The table below lists the density of states near the Fermi level and maximum atomic spin moment of 16 films that contain cobalt, all calculated with PBEsol in VASP 6.6.1.

| crystal | crystal structure | film | DOS within 0.2 eV of the Fermi level (states/eV per atom) | max. spin moment of an atom (μB) |
|---|---|---|---|---|
| Mn2CoO3(001) | Immm | 13.4 Å | 0.66 | 4.200 |
| MnFeCo(010) | – | 8 Å, Mn at the surface | 1.34 | 2.877 |
| FeCo(110) | CsCl type | 6.0 Å | 0.74 | 2.812 |
| Fe2Co3Ni(110) | Pmm2 | 8.1 Å | 1.12 | 2.737 |
| Fe2Co3(001) | C2/m | 7.9 Å | 1.09 | 2.701 |
| La2CoCuO6(11-20) | R-3 | 8.2 Å | 0.58 | 1.968 |
| CoRh(001) | C2/m | 4.3 Å | 1.64 | 1.881 |
| Co2NiPd(11-20) | R-3m | 5.1 Å | 1.37 | 1.864 |
| Co2AgIr(110) | Pmmm | 4.3 Å | 1.22 | 1.843 |
| CoCu2(100) | I4/mmm | 3.7 Å | 0.65 | 1.822 |
| Co2PtIr(001) | – | 9 Å, Ir at the surface | 1.42 | 1.783 |
| Co2Cu(10-10) | P-3m1 | 4.3 Å | 1.05 | 1.779 |
| CoNi2Cu(110) | Pmm2 | 8.0 Å | 1.25 | 1.761 |
| TiAlCo(001) | – | 8 Å, Ti at the surface | 1.17 | 0.810 |
| LaCo2As2(101) | I4/mmm | 3.7 Å | 0.93 | 0.389 |
| CaCoNiAs2(100) | I-4m2 | 6.0 Å | 0.69 | 0.000 |

Sorting by density of states near the Fermi level does not bring the maximum atomic spin moment into any recognisable order here. Mn2CoO3(001) and CoCu2(100) have almost the same density of states near the Fermi level (0.66 states/eV per atom and 0.65 states/eV per atom), yet their values of maximum atomic spin moment differ clearly: 4.200 μB against 1.822 μB.